### Band gap, mean nearest-neighbour distance and surface energy for films with (11-20) faces that contain beryllium

The calculations covered 10 films with (11-20) faces that contain beryllium. They were done in VASP with r2SCAN. The table records the band gap, mean nearest-neighbour distance and surface energy for each.

<table>
<tr><th>crystal</th><th>crystal structure</th><th>film</th><th>band gap (eV)</th><th>mean nearest-neighbour distance (Å)</th><th>surface energy (J/m²)</th></tr>
<tr><td>HfBe2(11-20)</td><td>P6/mmm</td><td>5.7 Å</td><td>0.000</td><td>2.3155</td><td>2.68</td></tr>
<tr><td>ZrBeB(11-20)</td><td>P-6m2</td><td>6.8 Å</td><td>0.000</td><td>2.0755</td><td>3.00</td></tr>
<tr><td>MgBe2As2(11-20)</td><td>P-3m1</td><td>15.1 Å</td><td>1.048</td><td>2.3497</td><td>0.77</td></tr>
<tr><td>MgBeHgS3(11-20)</td><td>P3m1</td><td>7.7 Å</td><td>2.316</td><td>2.2421</td><td>0.26</td></tr>
<tr><td>CaBe2As2(11-20)</td><td>P-3m1</td><td>3.9 Å</td><td>2.330</td><td>2.3445</td><td>0.63</td></tr>
<tr><td>ZnBeCdSe3(11-20)</td><td>P3m1</td><td>5.9 Å</td><td>2.473</td><td>2.3357</td><td>0.34</td></tr>
<tr><td>Zn2BeS3(11-20)</td><td>P3m1</td><td>5.5 Å</td><td>2.893</td><td>2.1606</td><td>0.55</td></tr>
<tr><td>Zn2BeSeS2(11-20)</td><td>P3m1</td><td>7.5 Å</td><td>3.195</td><td>2.1982</td><td>0.38</td></tr>
<tr><td>MgBeSe2(11-20)</td><td>P3m1</td><td>5.8 Å</td><td>3.277</td><td>2.2677</td><td>0.39</td></tr>
<tr><td>Be4CdSe2S3(11-20)</td><td>R3m</td><td>3.6 Å</td><td>3.620</td><td>2.0772</td><td>0.30</td></tr>
</table>

The largest mean nearest-neighbour distance belonged to MgBe2As2(11-20). It came to 2.3497 Å. The smallest belonged to ZrBeB(11-20), at 2.0755 Å. No clear pattern connected mean nearest-neighbour distance with band gap among these crystals. The mean nearest-neighbour distance was almost equal for ZrBeB(11-20) (2.0755 Å) and Be4CdSe2S3(11-20) (2.0772 Å). The band gap was not: 0.000 eV and 3.620 eV.